This table holds calculated band gap, electron affinity and ionisation energy for 9 films with (100) faces. The method was HSE06@PBE, and the program was GPAW. Structures come from an earlier relaxation with r2SCAN.

```
crystal,crystal structure,film,band gap (eV),electron affinity (eV),ionisation energy (eV)
InTlTe2(100),I4/mcm,12.6 Å,1.301,4.4,5.7
TaAlO4(100),C2/m,5.8 Å,6.313,2.5,8.9
Ga5As2P3(100),C2,4.4 Å,0.468,4.5,5.0
Cs2PdI6(100),I4/mmm,13.3 Å,1.321,5.2,6.5
SrCl2(100),Pnnm,13.2 Å,6.351,2.1,8.5
Si3Ge(100),Pmn2_1,"5.9 Å, H-capped",2.853,2.7,5.5
Mg4Zn3O7(100),C2/m,9.5 Å,3.333,2.4,5.7
Cd2TeSe(100),Pmn2_1,4.5 Å,2.662,3.4,6.1
Cd3Se2S(100),Imm2,8.6 Å,2.263,4.1,6.4
```

A larger electron affinity usually goes with a smaller band gap in this table. Not all pairs follow the trend. TaAlO4(100) has a larger electron affinity than Mg4Zn3O7(100) (2.5 eV vs. 2.4 eV). Its band gap is larger, though: 6.313 eV vs. 3.333 eV. Top of the range in electron affinity: Cs2PdI6(100), 5.2 eV. Bottom: SrCl2(100), 2.1 eV.